Point defects in crystals that contain oxygen: change in volume per atom, maximum gap near the Fermi level and distance to the site's neighbours

What follows are the calculated change in volume per atom, maximum gap near the Fermi level and distance to the site's neighbours of 12 point defects in crystals that contain oxygen. The method was LDA, and the program was SIESTA 5.4.2.

```
crystal	crystal structure	defect	change in volume (%)	max. gap near the Fermi level (eV)	mean distance to neighbours (Å)
SiO2	I-4m2	20% Ag	14.6	5.0	1.9857
Sr2HfSnO6	I4/m	Al-doped, cell of 40 atoms	-2.0	4.2	1.9349
MgO2	Pa-3	Pb-doped, cell of 48 atoms	3.9	2.5	2.4175
Bi2BrClO2	P4mm	Cd-doped, cell of 24 atoms	-1.2	2.4	2.2915
Ba2ZrSnO6	P4/mmm	16.7% N	1.8	2.3	2.0838
Ta2O5	C2/c	10% N	1.2	2.2	1.9445
NaCaBO3	C2/c	16.7% Cl	25.0	2.0	1.9111
HfSnO4	Pmn2_1	Bi-doped, cell of 24 atoms	3.2	1.7	2.2067
SnO2	P4_2/mnm	Zr-doped, cell of 24 atoms	0.5	1.1	2.0786
NaRhO2	R-3m	25% Ca	1.9	1.1	2.3334
ZnO	wurtzite	Zr-doped, cell of 36 atoms	3.1	1.1	1.9887
BaSnO3	cubic perovskite	16.7% S	13.0	0.6	2.4618
```

At the top of the change in volume per atom scale sits NaCaBO3 with 16.7% Cl, with 25.0 %. At the bottom sits Al-doped Sr2HfSnO6, with −2.0 %. In this table, the maximum gap near the Fermi level and the change in volume per atom show no clear relation.